Below you'll find densities of states near the Fermi level for 6 crystals that contain platinum. These are calculated values (LDA, run in ABINIT 10.8.3). The structures themselves come from an earlier relaxation with r2SCAN, not with the method used here. The mean atomic mass column comes straight from the formula, not from the calculations.

| crystal | structure | mean atomic mass (u) | DOS within 0.2 eV of the Fermi level (states/eV per atom) |
|---|---|---|---|
| SrPtSn3 | I4mm | 127.8 | 0.348 |
| SrPtSi3 | I4mm | 73.4 | 0.298 |
| Co3PtSi4 | R3 | 60.5 | 0.436 |
| SrPtGe3 | I4mm | 100.1 | 0.331 |
| CuPt | NiAs type | 129.3 | 1.275 |
| Cu2Pt3 | P-3m1 | 142.5 | 1.476 |

At the top end for density of states near the Fermi level is Cu2Pt3 with 1.476 states/eV per atom. At the bottom is SrPtSi3 with 0.298 states/eV per atom. There is a general tendency for the density of states near the Fermi level to be higher where the mean atomic mass is higher, with some exceptions. A case that breaks the pattern is SrPtGe3. Its mean atomic mass is higher than that of Co3PtSi4 (100.1 u vs. 60.5 u), and still its density of states near the Fermi level is lower, 0.331 states/eV per atom against 0.436 states/eV per atom for Co3PtSi4. Going down the group in SrPtSi3 0.298 states/eV per atom, SrPtGe3 0.331 states/eV per atom, SrPtSn3 0.348 states/eV per atom, the density of states near the Fermi level rises with each step.